In this exercise we examine 13 films with (11-20) faces. The table reports their minimum direct gap, ionisation energy and electron affinity, each calculated with PBE as implemented in CP2K. It should be mentioned that the crystal structures had been relaxed with PBEsol before these values were calculated.

```
crystal            crystal structure    film  minimum direct gap (eV)  ionisation energy (eV)  electron affinity (eV)
GeSnTe2(11-20)                   R3m   8.6 Å                    0.505                     4.2                   3.751
Al2SbP(11-20)                   P3m1   6.1 Å                    0.815                     5.2                   4.682
GaIn2SbAs2(11-20)               P3m1   8.6 Å                    0.819                     4.7                   3.916
AlGaPN(11-20)                   P3m1   5.3 Å                    1.272                     5.5                   4.396
Pb4SeS3(11-20)                  R-3m   8.4 Å                    1.288                     4.6                   3.393
AlAgS2(11-20)                   P3m1  12.2 Å                    1.529                     5.9                   4.353
AlBN2(11-20)                    P3m1   4.3 Å                    1.941                     4.9                   3.077
Cd5Se2S3(11-20)                  R3m   4.2 Å                    2.120                     5.9                   3.765
NaInS2(11-20)                   R-3m   7.6 Å                    2.287                     5.7                   3.441
Cd2TeSe(11-20)                  P3m1   4.4 Å                    2.393                     5.5                   3.093
BaTaSbO6(11-20)                 P312  10.7 Å                    2.514                     7.3                   4.791
La2MgTiO6(11-20)                 R-3   5.6 Å                    3.563                     5.8                   2.300
SrPbF4(11-20)                   R-3m   8.3 Å                    4.825                     6.0                   1.228
```

A larger minimum direct gap is generally accompanied by a higher ionisation energy in this table. The tendency does not hold in every case. Compare Cd2TeSe(11-20) and AlAgS2(11-20): the former has the larger minimum direct gap (2.393 eV against 1.529 eV), but its ionisation energy is lower (5.5 eV against 5.9 eV). The minimum direct gap ranges from 0.505 eV for GeSnTe2(11-20) to 4.825 eV for SrPbF4(11-20).